Crystals that contain germanium: calculated mean nearest-neighbour distances

For 8 crystals that contain germanium, the table shows the mean nearest-neighbour distances. These were obtained from PET-MAD-S 1.6 calculations in UPET 0.3.1. The column with the mean atomic mass is not a computed result. It is derived from the formula.

```
crystal           mean nearest-neighbour distance (Å)  mean atomic mass (u)
TiGeO4 (P6_3mc)                                  1.74                  30.7
ZrSiGe2O8 (Immm)                                 1.85                  32.7
SiGe (Imm2)                                      2.39                  50.4
Si4GePb2C5 (Pm)                                  1.97                  55.0
ZnAg2GeS4 (I-4)                                  2.33                  60.2
Ge4Se3S (Pmmm)                                   2.78                  69.9
GeSb2P2I2 (R3m)                                  2.81                  90.3
LuCdGe (P6_3mc)                                  2.81                 120.0
```

For Ge4Se3S and LuCdGe, the mean nearest-neighbour distance is nearly the same, 2.78 Å against 2.81 Å. The mean atomic mass differs clearly, 69.9 u against 120.0 u. The mean nearest-neighbour distance and the mean atomic mass tend to rise together. Where the mean nearest-neighbour distance is larger, the mean atomic mass is mostly higher too. SiGe and Si4GePb2C5 go against this tendency. The mean nearest-neighbour distance of SiGe is larger, 2.39 Å against 1.97 Å. Yet its mean atomic mass is lower, 50.4 u against 55.0 u.

A calculated crystal is not necessarily one that can be made. These calculations do not decide this. Some of the crystals here are known only on paper.